Minimum direct gaps of crystals of four elements

This table gives calculated minimum direct gaps for 12 crystals of four elements. The method is HSE06, and the calculations were done in VASP. Relaxation of the structures was done earlier, using PBE+D3(BJ). The mean atomic mass is taken from the formula of each crystal. It is not a result of the calculations.

| crystal | minimum direct gap (eV) | mean atomic mass (u) |
|---|---|---|
| Bi2Sb2Te3S3 (C2/m) | 0.495 | 114.0 |
| SbAsTe2Se (Cm) | 0.220 | 106.2 |
| In8Te3Se3S2 (P3m1) | 0.725 | 100.1 |
| GaIn3TeSe3 (P3m1) | 0.797 | 97.3 |
| ZnCdTeSe (Pmm2) | 1.280 | 96.1 |
| W2Mo2Se5S3 (P3m1) | 1.550 | 87.6 |
| Ga4Te2SeS (P3m1) | 1.213 | 80.6 |
| Cu2WSe2S2 (Cmm2) | 2.334 | 76.1 |
| GeSnSe2S2 (Pm) | 1.037 | 68.9 |
| Al4Te2SeS (P3m1) | 2.195 | 59.3 |
| MgZnH4O4 (C2/m) | 5.312 | 15.8 |
| NaBH4O4 (P2_1/c) | 7.000 | 10.2 |

Crystals with a larger minimum direct gap tend to have a lower mean atomic mass. Compare W2Mo2Se5S3 with GeSnSe2S2. With 1.550 eV against 1.037 eV, W2Mo2Se5S3 has the larger minimum direct gap. Its mean atomic mass, however, is higher, at 87.6 u against 68.9 u.